A table of volume per atom and density of states near the Fermi level for crystals of three elements

In the following table, 6 crystals of three elements are compared by their volume per atom and density of states near the Fermi level, each value calculated with HSE06 in VASP 6.6.1.

```
crystal,structure,volume per atom (Å³),DOS within 0.2 eV of the Fermi level (states/eV per atom)
TaCo2Ru,P4/mmm,12.511,0.490
PtRhSi,half-Heusler,14.628,0.256
PdPtSi,half-Heusler,15.243,0.361
Zn3SnO,Pm-3m,15.927,0.270
MgCuSb,half-Heusler,19.879,0.089
CdHgS2,P4/mmm,20.675,0.144
```

On the whole, a larger volume per atom goes with a lower density of states near the Fermi level in this table. Against this trend, PdPtSi has a larger volume per atom than PtRhSi (15.243 Å³ and 14.628 Å³), but a density of states near the Fermi level that is higher, 0.361 states/eV per atom as opposed to 0.256 states/eV per atom. The volume per atom spans from 12.511 Å³ for TaCo2Ru up to 20.675 Å³ for CdHgS2.